**Calculated densities for crystals of space group I-4m2**

Calculations with PBE in the unnamed plane-wave code were carried out for 8 crystals of space group I-4m2, and the resulting densities are collected in the table. No calculation is needed for the mean atomic mass, which is fixed by the formula of each crystal.

```
crystal    density (g/cm³)  mean atomic mass (u)
BN                    3.46                    12
BP                    2.95                    21
Si2C                  2.76                    23
BAs                   5.12                    43
Al2Ga3As5             4.48                    64
La2O3                 6.29                    65
Zn2Cd3Se5             5.28                    86
TaNbO                 9.04                    97
```

Where a crystal has a higher density than another, its mean atomic mass is in most cases higher as well. A counterexample is given by BN and Si2C. Although BN has the higher density (3.46 g/cm³ against 2.76 g/cm³), a lower mean atomic mass is obtained for it (12 u against 23 u). That Si2C is less dense than BN despite its heavier atoms comes down to volume. Each atom of Si2C occupies 13.7 Å³, each atom of BN only 6.0 Å³, and since density is mean atomic mass over volume per atom, this difference decides the result. In terms of density, TaNbO comes out on top with 9.04 g/cm³, and Si2C at the bottom with 2.76 g/cm³.